Table of electron affinity and band gap: films that contain tin

Below are the electron affinity and band gap for 10 films that contain tin. All values are my own calculations, done with PBE0@PBE in GPAW. Before these calculations I had relaxed all crystal structures with r2SCAN.

| crystal | crystal structure | film | electron affinity (eV) | band gap (eV) |
|---|---|---|---|---|
| HfSnO4(110) | I4_1md | 7.3 Å | 4.57 | 4.77 |
| HfSnS4(110) | Imma | 10.3 Å | 4.52 | 2.71 |
| ZnSi2SnO6(001) | C2/c | 5.1 Å | 1.97 | 5.97 |
| Rb2SnCl6(111) | Fm-3m | 5.8 Å | 3.25 | 5.06 |
| NaSnP(11-20) | P6_3mc | 9.8 Å | 3.17 | 1.22 |
| Rb2SnBr6(111) | Fm-3m | 18.4 Å | 4.34 | 3.22 |
| Si2Sn(100) | I-4m2 | 4.1 Å, H-capped | 2.76 | 2.78 |
| GeSnSeS(11-20) | R3m | 4.0 Å | 3.16 | 2.42 |
| Sr2HfSnO6(100) | I4/m | 8.5 Å | 2.71 | 4.97 |
| SnC(110) | zinc blende | 7.1 Å, H-capped | 1.79 | 3.58 |

I see no clear relation between electron affinity and band gap in this table. The 3 crystals that contain hafnium have a mean electron affinity of 3.93 eV, the others one of 2.92 eV.